### C-axis Drude plasma energy, basal-plane product of resistivity and mean free path and elastic constant C44 across crystals that contain aluminium

Calculated c-axis Drude plasma energy, basal-plane product of resistivity and mean free path and elastic constant C44 for 8 crystals that contain aluminium. Method: PBEsol. Code: VASP 6.6.1.

```
crystal	c-axis Drude plasma energy (eV)	basal-plane product of resistivity and mean free path (×10⁻¹⁶ Ω m²)	C44 (GPa)
AlAg (NiAs type)	6.852	9.38	34
TiAl2Ag (I-4m2)	5.370	11.88	52
Al2Ru (P4/mmm)	5.417	9.27	75
Al2Cu (P-3m1)	5.960	8.96	81
AlWMo (I4mm)	5.621	11.83	94
TiAlCo (I4mm)	3.739	12.03	99
TiAl2Rh (P4/mmm)	3.949	8.58	111
AlCoCu (I4mm)	4.808	12.31	132
```

As c-axis Drude plasma energy goes up, elastic constant C44 mostly goes down. A few rows do not fit. Not all pairs follow. For Al2Cu, c-axis Drude plasma energy is 5.960 eV and elastic constant C44 is 81 GPa. For TiAl2Ag, c-axis Drude plasma energy is 5.370 eV and elastic constant C44 is 52 GPa. So the higher c-axis Drude plasma energy comes with the higher elastic constant C44 here. For elastic constant C44, AlCoCu is at the top with 132 GPa and AlAg at the bottom with 34 GPa.